## Poisson's ratio and transverse speed of sound in a set of crystals of space group C222

For 12 crystals of space group C222, the table gives the Poisson's ratio and transverse speed of sound. These values come from calculations with PET-OMAD-S, carried out in UPET.

| crystal | Poisson's ratio | transverse speed of sound (km/s) |
|---|---|---|
| NbV2Si6 | 0.2001 | 5.0 |
| ZrTi2TaSi4Ge4 | 0.2048 | 3.8 |
| HfNb2Si6 | 0.2102 | 4.1 |
| ZrHfTi2Si4Ge4 | 0.2130 | 3.6 |
| HfMo2Si6 | 0.2234 | 4.1 |
| W2MoSi6 | 0.2355 | 3.9 |
| AlGa2In3Sb6 | 0.2733 | 2.1 |
| AlGa2In3As6 | 0.2872 | 2.4 |
| AlGa2In3P6 | 0.2930 | 2.8 |
| AlIn4BBi4P2 | 0.3266 | 1.7 |
| Mg3Cu2Ag3 | 0.3402 | 2.1 |
| Mg3Ag5 | 0.3439 | 1.9 |

On the whole, crystals with a higher transverse speed of sound have a lower Poisson's ratio, though there are exceptions. One exception is HfMo2Si6 compared with ZrTi2TaSi4Ge4. Although the transverse speed of sound of HfMo2Si6 is higher, at 4.1 km/s against 3.8 km/s, its Poisson's ratio of 0.2234 is higher than the 0.2048 of ZrTi2TaSi4Ge4. We see the same kind of departure with W2MoSi6 and ZrHfTi2Si4Ge4. Here the transverse speed of sound is higher for W2MoSi6 (3.9 km/s) than for ZrHfTi2Si4Ge4 (3.6 km/s), and still the Poisson's ratio of W2MoSi6 is higher, at 0.2355 as opposed to 0.2130 for ZrHfTi2Si4Ge4. If we separate out the 6 crystals that contain silicon, their mean transverse speed of sound is 4.1 km/s, against 2.2 km/s for the rest. Consider the series AlGa2In3P6 2.8 km/s, AlGa2In3As6 2.4 km/s, AlGa2In3Sb6 2.1 km/s. Only one element changes, moving down its group, and each step brings a smaller value of the transverse speed of sound.